### Computed Young's modulus and elastic constant C11 of selected crystals of two elements

For 13 crystals of two elements, the table lists Young's modulus and elastic constant C11 as calculated at the SevenNet-l3i5 level in SevenNet.

| crystal | structure | Young's modulus (GPa) | C11 (GPa) |
|---|---|---|---|
| PtSn | CsCl type | 3.7 | 121 |
| YIn | CsCl type | 23.7 | 59 |
| SrCd | CsCl type | 35.6 | 39 |
| InP | R-3m | 47.3 | 76 |
| LaS | rock salt | 79.4 | 184 |
| AlAs | zinc blende | 80.5 | 92 |
| Si7Ge | P-43m | 118.7 | 138 |
| NbAs | I4_1md | 189.0 | 270 |
| TiPt3 | Cu3Au type | 196.8 | 317 |
| Ta3Si | Pm-3n | 242.3 | 376 |
| Ge3N4 | I-43d | 251.3 | 258 |
| ZrC | rock salt | 367.5 | 458 |
| VC | rock salt | 389.4 | 670 |

At the top end of elastic constant C11 is VC with 670 GPa. At the bottom end is SrCd with 39 GPa. Where the Young's modulus is higher, the elastic constant C11 tends to be higher too. SrCd and PtSn go against this: SrCd has the higher Young's modulus of the two (35.6 GPa against 3.7 GPa), yet its elastic constant C11 is lower (39 GPa against 121 GPa).